## Crystals that contain antimony: minimum direct gaps

The table below lists minimum direct gaps for 9 crystals that contain antimony, calculated with PW91 in VASP. Geometries come from an earlier relaxation with PBE. Unlike the other columns, mean atomic mass follows from the formula alone.

```
crystal,mean atomic mass (u),minimum direct gap (eV)
BiSbSe3 (Pnma),113.53,0.95
Ca2Cd2SbAsI2 (Fmm2),94.43,1.45
Rb3SbSe4 (I-42m),86.76,1.51
Ag3SbS3 (R3c),77.36,1.53
Cs2InSbBrCl5 (I4mm),75.96,0.94
Al3SbAs2 (Imm2),58.76,1.17
Cd2Sb2O7 (C2/m),52.76,1.43
Li2PbSb2O7 (I4/mmm),48.05,0.93
Li2TaSbO6 (R-3),41.26,3.28
```

The largest minimum direct gap in the table belongs to Li2TaSbO6 at 3.28 eV, the smallest to Li2PbSb2O7 at 0.93 eV. The data show no consistent pattern between mean atomic mass and minimum direct gap.